**Refractive index, density and maximum zone-centre phonon frequency without LO shift for a set of crystals that contain germanium**

For 11 crystals that contain germanium, the table gives the refractive index, density and maximum zone-centre phonon frequency without LO shift. These are calculated values, obtained with r2SCAN+D3(BJ) in the unnamed plane-wave code.

\begin{tabular}{lrrr}
\hline
crystal & long-wavelength refractive index & density (g/cm³) & max. phonon at Γ, no LO shift (cm⁻¹) \\
\hline
GeSe2 (I-42d) & 2.62 & 4.7 & 296.9 \\
ZnGeP2 (I-42d) & 3.24 & 4.2 & 401.5 \\
La2MgGeO6 (R-3) & 2.09 & 6.7 & 737.6 \\
ThGeO4 (I4\_1/a) & 2.03 & 8.0 & 779.5 \\
GeC (P3m1) & 2.74 & 6.0 & 799.3 \\
GeO2 (rutile) & 2.00 & 6.3 & 864.1 \\
Ge3N4 (P6\_3/m) & 2.18 & 5.3 & 924.7 \\
GeO2 (P3\_121) & 1.73 & 4.3 & 942.7 \\
GeN2 (Pa-3) & 2.57 & 6.6 & 993.3 \\
HfGeO4 (P6\_3mc) & 1.49 & 3.5 & 1037.8 \\
TiGeO4 (P6\_3mc) & 1.59 & 2.3 & 1058.0 \\
\hline
\end{tabular}

There is a general tendency for a higher refractive index to go with a lower maximum zone-centre phonon frequency without LO shift. Do not expect it to hold for every pair. GeN2 runs against this trend. Its refractive index is higher than that of ThGeO4 (2.57 against 2.03), yet its maximum zone-centre phonon frequency without LO shift is higher (993.3 cm⁻¹ against 779.5 cm⁻¹). A further case is GeC compared with La2MgGeO6: GeC has a higher refractive index, 2.74 against 2.09, but a maximum zone-centre phonon frequency without LO shift that is higher, 799.3 cm⁻¹ against 737.6 cm⁻¹.